# Calculated mean nearest-neighbour distance and in-plane Young's modulus of single layers

Calculations with PET-OMat-S, carried out in UPET, provide the mean nearest-neighbour distance and in-plane Young's modulus of the 11 single layers listed in the table below.

| crystal | mean nearest-neighbour distance (Å) | in-plane Young's modulus (N/m) |
|---|---|---|
| CdF2 | 2.29 | 37.39 |
| WMoSeS3 | 2.43 | 113.68 |
| TaWSeS3 | 2.46 | 85.82 |
| CuBr | 2.48 | 23.34 |
| CrSe2 | 2.49 | 28.99 |
| ZrPtSe4 | 2.58 | 43.47 |
| ZrTaSe4 | 2.63 | 73.27 |
| BiBrO | 2.64 | 82.05 |
| CdS | 2.68 | 59.03 |
| TaTe2 | 2.82 | 39.96 |
| ZrTe2 | 2.93 | 39.21 |

No clear connection between the in-plane Young's modulus and the mean nearest-neighbour distance can be discerned in these data. Among these crystals, the in-plane Young's modulus is highest for WMoSeS3 (113.68 N/m) and lowest for CuBr (23.34 N/m).